Below are the lattice parameter c and mean nearest-neighbour distance of 8 crystals of space group P4/nmm that contain arsenic. They come from LDA calculations in Quantum ESPRESSO 7.5. The column for mean atomic mass is derived from the formula rather than calculated.

\begin{tabular}{lrrr}
\hline
crystal & mean atomic mass (u) & c (Å) & mean nearest-neighbour distance (Å) \\
\hline
ScFeAsO & 47.9 & 7.6952 & 2.17 \\
LaFeAsO & 71.4 & 8.4069 & 2.31 \\
CrCoAs & 62.0 & 5.8487 & 2.34 \\
Cr2As & 59.6 & 6.1914 & 2.41 \\
NaFeAs & 51.3 & 6.7167 & 2.50 \\
TaSiAs & 94.7 & 7.7998 & 2.58 \\
NaZnAs & 54.4 & 6.9248 & 2.68 \\
NaMgAs & 40.7 & 7.0172 & 2.74 \\
\hline
\end{tabular}

- No clear trend connects the lattice parameter c with the mean atomic mass in this set.
- The lattice parameter c is largest for LaFeAsO, at 8.4069 Å, and smallest for CrCoAs, at 5.8487 Å.
- For the 3 crystals that contain iron, the lattice parameter c averages 7.6063 Å. The remaining crystals average 6.7564 Å.